# Computed distance to the site's neighbours, substitution energy and density of states near the Fermi level for point defects in crystals that contain ruthenium

This table gathers 9 point defects in crystals that contain ruthenium and gives the distance to the site's neighbours, substitution energy and density of states near the Fermi level of each, as r2SCAN predicts them in the unnamed plane-wave code.

| crystal | crystal structure | defect | mean distance to neighbours (Å) | substitution energy (eV) | DOS within 0.4 eV of the Fermi level (states/eV per atom) |
|---|---|---|---|---|---|
| RuSi | CsCl type | In-doped, cell of 32 atoms | 2.6312 | 1.826 | 0.1 |
| Ru2B3 | P6_3/mmc | Ag-doped, cell of 40 atoms | 2.2788 | 4.446 | 0.2 |
| RuB2 | Pmmn | Pd-doped, cell of 48 atoms | 2.2348 | 2.463 | 0.3 |
| Al6Co3NiRu2 | Pmmm | Ge-doped, cell of 24 atoms | 2.6617 | 0.954 | 0.4 |
| ThRu2Ge2 | I4/mmm | Sn-doped, cell of 25 atoms | 2.6072 | 1.065 | 0.4 |
| Sr2RuO4 | I4/mmm | Cl-doped, cell of 35 atoms | 2.4338 | 1.238 | 0.5 |
| AlRu | CsCl type | W-doped, cell of 32 atoms | 2.5905 | 0.250 | 0.7 |
| NbRu3 | P4/mmm | Ni-doped, −1.6% biaxial strain in the (001) plane, cell of 32 atoms | 2.6950 | −0.324 | 1.0 |
| Ru | fcc | Pd-doped, cell of 27 atoms | 2.7163 | 0.240 | 1.0 |

Where the substitution energy is higher, the density of states near the Fermi level tends to be lower. The trend does not hold for Cl-doped Sr2RuO4 and Ge-doped Al6Co3NiRu2. The substitution energy of Cl-doped Sr2RuO4 (1.238 eV) exceeds that of Ge-doped Al6Co3NiRu2 (0.954 eV), while the density of states near the Fermi level of Cl-doped Sr2RuO4 (0.5 states/eV per atom) is higher than the 0.4 states/eV per atom of Ge-doped Al6Co3NiRu2.

Each defect is neutral, and its energy describes the exchange of atoms with the pure elements.